### Calculated elastic constant C11, Young's modulus, Debye temperature and elastic constant C44 of crystals that contain chlorine

The following table summarizes the elastic constant C11, Young's modulus, Debye temperature and elastic constant C44 calculated for 7 crystals that contain chlorine, where every calculation used MACE-MPA-0 in MACE 0.3.16.

```
crystal,structure,C11 (GPa),Young's modulus (GPa),elastic Debye temperature (K),C44 (GPa)
CsKSnCl6,F-43m,12.8,11.7,132.95,5.3
Cs2Sr2Br3Cl3,P-4m2,45.0,23.5,162.12,5.1
CsHgCl3,cubic perovskite,45.1,29.9,164.45,11.0
CsPbCl3,cubic perovskite,45.6,25.6,157.31,6.4
CaCdAsCl,P-6m2,64.9,35.1,201.96,10.0
La3BiCl4O4,I4mm,136.0,63.7,250.91,17.9
LuBi2ClO4,P4/mmm,155.4,80.7,247.18,14.2
```

The Young's modulus ranges from 11.7 GPa for CsKSnCl6 to 80.7 GPa for LuBi2ClO4. In general, a higher Young's modulus goes along with a higher elastic constant C11 in this set. Not all pairs follow the trend. For CsHgCl3, the Young's modulus is higher than for CsPbCl3 (29.9 GPa against 25.6 GPa), while the elastic constant C11 of CsHgCl3 (45.1 GPa) is lower than that of CsPbCl3 (45.6 GPa).